Listed below are 8 crystals of space group P4/mmm that contain tungsten with their basal-plane Drude plasma energy, basal-plane product of resistivity and mean free path and mean nearest-neighbour distance, all calculated with r2SCAN using the unnamed plane-wave code.

```
crystal,basal-plane Drude plasma energy (eV),basal-plane product of resistivity and mean free path (×10⁻¹⁶ Ω m²),mean nearest-neighbour distance (Å)
AlRu3W2,7.095,5.7,2.6346
Ti2CuW,4.904,7.7,2.6972
TaAl4W,5.409,8.1,2.7041
Ru3WSi2,6.589,8.5,2.5189
VWGe4,4.057,14.4,2.6505
Ti3Al2W,3.245,14.7,2.7424
NbWGe4,4.458,15.7,2.7193
TaWGe4,4.620,15.7,2.7152
```

The 3 crystals that contain germanium have a mean basal-plane product of resistivity and mean free path of 15.3 ×10⁻¹⁶ Ω m². The others have a mean basal-plane product of resistivity and mean free path of 8.9 ×10⁻¹⁶ Ω m². Most crystals with a larger basal-plane product of resistivity and mean free path show a lower basal-plane Drude plasma energy. The tendency does not hold for Ru3WSi2 and Ti2CuW. Although Ru3WSi2 has a larger basal-plane product of resistivity and mean free path, 8.5 ×10⁻¹⁶ Ω m² against 7.7 ×10⁻¹⁶ Ω m², its basal-plane Drude plasma energy of 6.589 eV is higher than the 4.904 eV of Ti2CuW.